## Table of crystals of space group P6_3/mmc with minimum optical phonon frequency, minimum direct gap and bulk modulus

The table lists 8 crystals of space group P6_3/mmc. For each crystal it gives the minimum optical phonon frequency, minimum direct gap and bulk modulus. All values were calculated with r2SCAN in the unnamed code.

| crystal | min. optical phonon at Γ (cm⁻¹) | minimum direct gap (eV) | bulk modulus (GPa) |
|---|---|---|---|
| C | 541.24 | 5.2 | 451.76 |
| GaInO3 | 86.77 | 2.5 | 197.76 |
| Hf2SN2 | 51.09 | 2.3 | 179.81 |
| GaCuO2 | 52.93 | 2.2 | 174.85 |
| ScN | 261.57 | 1.6 | 171.80 |
| YN | 161.55 | 1.4 | 137.39 |
| Si | 109.39 | 1.4 | 96.92 |
| InCuO2 | 37.33 | 1.2 | 140.49 |

C has the highest bulk modulus in the table, at 451.76 GPa. Si has the lowest, at 96.92 GPa. Crystals with a larger minimum direct gap mostly have a higher bulk modulus as well. This is a tendency, not a strict rule. An exception: Si has a minimum direct gap of 1.4 eV, above the 1.2 eV of InCuO2. Its bulk modulus, 96.92 GPa, is lower than the 140.49 GPa of InCuO2.